**Table of work function and density of states near the Fermi level for films with (001) faces**

CP2K 2026.2 was used with PBEsol to calculate the work function and density of states near the Fermi level of the 14 films with (001) faces tabulated below. All structures were relaxed with PBE in an earlier step, and were not relaxed again for these calculations.

| crystal | crystal structure | film | work function (eV) | DOS within 0.2 eV of the Fermi level (states/eV per atom) |
|---|---|---|---|---|
| RhRu3(001) | Cmcm | 4.3 Å | 5.25 | 1.445 |
| NbNi2Mo(001) | – | 11 Å, Nb at the surface | 4.20 | 1.175 |
| HfN(001) | rock salt | 13.6 Å | 2.33 | 0.264 |
| Ta2Au(001) | – | 10 Å, Au at the surface | 5.18 | 0.948 |
| PdPtTe2(001) | C2/m | 13.6 Å | 4.72 | 0.635 |
| Fe(001) | bcc | 4.2 Å | 3.45 | 1.146 |
| Al2Cu(001) | C2/m | 18.0 Å | 4.44 | 0.347 |
| CuAu4(001) | C2/m | 17.5 Å | 5.22 | 0.308 |
| NiMo(001) | – | 11 Å, Mo at the surface | 4.28 | 1.575 |
| Mo(001) | bcc | 6.3 Å | 3.90 | 1.297 |
| Au(001) | fcc | 8.3 Å | 5.28 | 0.335 |
| TiN(001) | rock salt | 12.7 Å | 3.09 | 0.360 |
| Nb4N5(001) | I4/m | 6.4 Å | 3.28 | 0.341 |
| IrMo(001) | Pmma | 9.7 Å | 5.26 | 0.923 |

No consistent link between density of states near the Fermi level and work function is apparent in these data. Averaged over the 3 entries that contain nitrogen, the work function is 2.90 eV, compared with 4.65 eV for the rest. Although their density of states near the Fermi level is almost identical, 0.335 states/eV per atom for Au(001) and 0.341 states/eV per atom for Nb4N5(001), the two differ markedly in work function: 5.28 eV against 3.28 eV.